# Computed band gap, bulk modulus and net spin moment per atom for crystals of four elements

Below are 7 crystals of four elements, each with its band gap, bulk modulus and net spin moment per atom as calculated with PBEsol in the unnamed code.

| crystal | structure | band gap (eV) | bulk modulus (GPa) | net moment per atom (μB) |
|---|---|---|---|---|
| K4Na2MnCl8 | I4/mmm | 2.4 | 18.81 | 0.333 |
| CaLa2MnO6 | R-3 | 1.8 | 135.13 | 0.300 |
| Ti4Al3CoCu8 | P4/mmm | 0.0 | 144.08 | 0.217 |
| CrIn2TeO8 | Cmmm | 0.0 | 179.60 | 0.166 |
| AlCoCuRu | P4mm | 0.0 | 203.36 | 0.401 |
| MnAlNiIr | Pmmm | 0.0 | 206.04 | 1.085 |
| MnCoIrGe | F-43m | 0.0 | 235.16 | 1.250 |

The highest bulk modulus belongs to MnCoIrGe (235.16 GPa), the lowest to K4Na2MnCl8 (18.81 GPa). The table shows a tendency for the band gap to decrease as the bulk modulus increases.